VASP calculations at the r2SCAN level gave the densities of states near the Fermi level of 12 crystals of space group I4mm shown in the table. The geometries were taken from earlier relaxations with PBE. Unlike the other columns, the mean atomic mass is not calculated but taken from the formula.

| crystal | DOS within 0.2 eV of the Fermi level (states/eV per atom) | mean atomic mass (u) |
|---|---|---|
| CoNiPtSi6 | 0.133 | 53 |
| ZrHf3CN3 | 0.257 | 85 |
| Zr2Ta3C2N3 | 0.321 | 79 |
| ZrHf2Nb2N5 | 0.345 | 70 |
| Zr2Nb3C2N3 | 0.356 | 53 |
| TiNb2CN2 | 0.385 | 46 |
| WMoO5 | 0.391 | 51 |
| Al2NiAgRu | 0.447 | 64 |
| GaIn4As4P | 0.519 | 86 |
| BaInNi2Ge | 0.542 | 88 |
| Zr2V3C2N3 | 0.666 | 40 |
| FeCoNi | 0.818 | 58 |

FeCoNi has the highest density of states near the Fermi level (0.818 states/eV per atom) and CoNiPtSi6 the lowest (0.133 states/eV per atom). No clear relation between the mean atomic mass and the density of states near the Fermi level can be seen in this table. In the series Zr2V3C2N3 0.666 states/eV per atom, Zr2Nb3C2N3 0.356 states/eV per atom, Zr2Ta3C2N3 0.321 states/eV per atom, one element is replaced by the next one down its group, and the density of states near the Fermi level decreases at every step.